### Crystals of space group I4/mmm: densities of states near the Fermi level

I calculated the densities of states near the Fermi level of 6 crystals of space group I4/mmm with TPSS, using VASP 6.6.1, and put the results in the table below. For the structures I used rev-vdW-DF2 relaxations done in advance, with a different method from the one used here. The mean atomic mass isn't a calculated result. It follows directly from the formula.

\begin{tabular}{lrr}
\hline
crystal & mean atomic mass (u) & DOS within 0.2 eV of the Fermi level (states/eV per atom) \\
\hline
PdPb2 & 173.61 & 0.6 \\
PdBi2 & 174.79 & 0.4 \\
Cd2CuCl2O2 & 55.89 & 0.2 \\
CuPb2Cl2O2 & 82.98 & 0.1 \\
Mg2CuCl2O2 & 30.72 & 0.1 \\
Ca2CuCl2O2 & 35.23 & 0.1 \\
\hline
\end{tabular}

In general, the density of states near the Fermi level and the mean atomic mass go up together here. Where the density of states near the Fermi level is higher, the mean atomic mass tends to be higher too. It doesn't hold for every pair. For PdPb2 I get a density of states near the Fermi level of 0.6 states/eV per atom and a mean atomic mass of 173.61 u, for PdBi2 a density of states near the Fermi level of 0.4 states/eV per atom and a mean atomic mass of 174.79 u, so PdPb2 has the higher density of states near the Fermi level but its mean atomic mass is lower.

I should add that a calculation like this does not show whether all of these crystals can be made, and some exist only on paper.